Volume per atom and maximum zone-centre phonon frequency without LO shift of crystals that contain caesium from calculation

The table below lists the volume per atom and maximum zone-centre phonon frequency without LO shift of 8 crystals that contain caesium, all of which were calculated with MACE-MPA-0 in MACE.

\begin{tabular}{lrrr}
\hline
crystal & structure & volume per atom (Å³) & max. phonon at Γ, no LO shift (cm⁻¹) \\
\hline
Cs2TaNbO6 & Fm-3m & 14.441 & 734.88 \\
CsGaSO & Pmm2 & 24.320 & 397.74 \\
Cs2CdFeSi6N6 & Fm-3m & 29.446 & 1129.36 \\
CsCrP2Se7 & C2 & 31.292 & 397.47 \\
Cs3AgGe4 & Pmmn & 38.387 & 230.09 \\
CsCaIBr2 & Pmma & 41.607 & 182.86 \\
Cs2SnI6 & Fm-3m & 48.214 & 148.21 \\
Cs3ICl2 & P-6m2 & 48.310 & 148.10 \\
\hline
\end{tabular}

As a rule, though not without exceptions, the crystals with a larger volume per atom are those with a lower maximum zone-centre phonon frequency without LO shift. Not all crystals follow the trend, as Cs2CdFeSi6N6 and Cs2TaNbO6 show. The volume per atom is larger for Cs2CdFeSi6N6 (29.446 Å³ versus 14.441 Å³), but the maximum zone-centre phonon frequency without LO shift of Cs2CdFeSi6N6, 1129.36 cm⁻¹, is higher than that of Cs2TaNbO6, 734.88 cm⁻¹. At the upper end of the volume per atom values stands Cs3ICl2 with 48.310 Å³, and at the lower end stands Cs2TaNbO6 with 14.441 Å³. For the 3 crystals that contain iodine, the mean volume per atom is 46.044 Å³, and for all other crystals in the table it is 27.577 Å³.

The calculations leave open whether each crystal can be made in practice, and some of them exist only on paper.